**Calculated mean nearest-neighbour distance, effective hole mass, minimum direct gap and formation energy of crystals that contain zirconium**

The table below holds the mean nearest-neighbour distance, effective hole mass, minimum direct gap and formation energy of 9 crystals that contain zirconium. All values were calculated with r2SCAN in VASP.

| crystal | mean nearest-neighbour distance (Å) | hole mass (mₑ) | minimum direct gap (eV) | formation energy (eV/atom) |
|---|---|---|---|---|
| ZrIn2PbO6 (R32) | 2.090 | 2.046 | 2.526 | -2.0374 |
| ZrHfO4 (Pmmm) | 2.087 | 1.942 | 4.117 | -3.8140 |
| ZrSi3O8 (C2/m) | 1.805 | 1.583 | 3.630 | -2.9699 |
| LaZrNO2 (I2_12_12_1) | 2.188 | 1.263 | 2.856 | -3.1175 |
| Zr3Si3N8 (P31c) | 1.823 | 1.151 | 2.599 | -1.3660 |
| BaZrAl2O6 (R32) | 1.995 | 1.045 | 3.535 | -3.2109 |
| ZrSiSe4 (I4_1/amd) | 2.353 | 0.862 | 1.315 | -0.8933 |
| BaZrTiSnO6 (P4mm) | 2.079 | 0.737 | 2.357 | -3.0338 |
| PbZrO3 (P4mm) | 2.133 | 0.606 | 3.064 | -2.7767 |

Crystals with a larger minimum direct gap tend to have a lower formation energy. A counterexample is ZrSi3O8, whose minimum direct gap of 3.630 eV is larger than the 2.856 eV of LaZrNO2, while its formation energy, -2.9699 eV/atom, is higher than the -3.1175 eV/atom found for LaZrNO2. The comparison of Zr3Si3N8 with BaZrTiSnO6 runs counter to the tendency as well: a larger minimum direct gap, 2.599 eV as opposed to 2.357 eV, goes with a formation energy that is higher, -1.3660 eV/atom as opposed to -3.0338 eV/atom. A mean formation energy of -1.7431 eV/atom holds for the 3 crystals that contain silicon, and one of -2.9984 eV/atom for the others. No crystal in the table exceeds the formation energy of ZrSiSe4 (-0.8933 eV/atom), and none falls below that of ZrHfO4 (-3.8140 eV/atom).